Table of band gaps for crystals of space group C2/m that contain arsenic

The table lists the band gaps of 9 crystals of space group C2/m that contain arsenic, as calculated with LDA in SIESTA 5.4.2. The calculations were done on structures that had previously been relaxed with PBEsol. No calculation is needed for the mean atomic mass, which is given by the formula. Band gaps calculated with LDA are usually smaller than measured ones.

| crystal | mean atomic mass (u) | band gap (eV) |
|---|---|---|
| Mg2As2O7 | 28.2 | 3.0 |
| Ca2As2O7 | 31.1 | 3.3 |
| Cu2As2O7 | 35.4 | 0.0 |
| Zn2As2O7 | 35.7 | 1.9 |
| Cd2As2O7 | 44.2 | 1.5 |
| Mn3As2 | 62.9 | 0.0 |
| BaMg2SbAs | 76.5 | 1.0 |
| TaAsO | 90.6 | 0.0 |
| Hf3As2 | 137.1 | 0.0 |

A nearly equal mean atomic mass (35.4 u and 35.7 u) does not imply a similar band gap, as is seen for Cu2As2O7 and Zn2As2O7, with 0.0 eV and 1.9 eV. When the crystals are compared by mean atomic mass, those with the higher values are mostly found to have a smaller band gap.

This does not hold for every pair. BaMg2SbAs has a higher mean atomic mass than Cu2As2O7 (76.5 u against 35.4 u), but a larger band gap (1.0 eV against 0.0 eV). The 6 crystals that contain oxygen have a mean band gap of 1.6 eV, the others one of 0.3 eV.